## Comparison of crystals that contain potassium by band gap and mean nearest-neighbour distance

Listed are 6 crystals that contain potassium together with their band gap and mean nearest-neighbour distance. The numbers come from calculations with PBEsol, run in GPAW 26.7.0.

```
crystal           structure  band gap (eV)  mean nearest-neighbour distance (Å)
KLiZnS2               I-4m2          2.488                               2.5747
K2Mg2SbAs              Imma          1.260                               3.0068
K3As               P6_3/mmc          0.161                               3.3295
KPtS6I                 P312          0.000                               2.4585
KSnH3      cubic perovskite          0.000                               2.3206
KLi3                  Fm-3m          0.000                               3.4630
```

In this table the band gap and the mean nearest-neighbour distance show no clear relation to each other.